Here 8 crystals of three elements are compared by their formation energy and mean nearest-neighbour distance, each value calculated with PBEsol as implemented in VASP.

| crystal | structure | formation energy (eV/atom) | mean nearest-neighbour distance (Å) |
|---|---|---|---|
| Hf2NbN3 | Cmmm | -1.732 | 2.20 |
| Ag2W3O9 | P-3m1 | -1.728 | 2.04 |
| HfNb3N4 | C2/m | -1.297 | 2.22 |
| TiTa2C3 | I4/mmm | -0.802 | 2.16 |
| NiRuSi2 | P2_1 | -0.686 | 2.37 |
| Cs2SiTe4 | P-1 | -0.593 | 2.87 |
| InPd2Ge | C222 | -0.246 | 2.61 |
| Fe6CoMo | P-6m2 | 0.042 | 2.40 |

- As a rule, though not without exceptions, a higher formation energy goes together with a larger mean nearest-neighbour distance in this table.
- Compare Fe6CoMo with Cs2SiTe4. With 0.042 eV/atom against -0.593 eV/atom, Fe6CoMo has the higher formation energy, and still its mean nearest-neighbour distance is smaller: 2.40 Å against 2.87 Å.
- Reading down the column, Cs2SiTe4 has the largest mean nearest-neighbour distance, 2.87 Å, and Ag2W3O9 the smallest, 2.04 Å.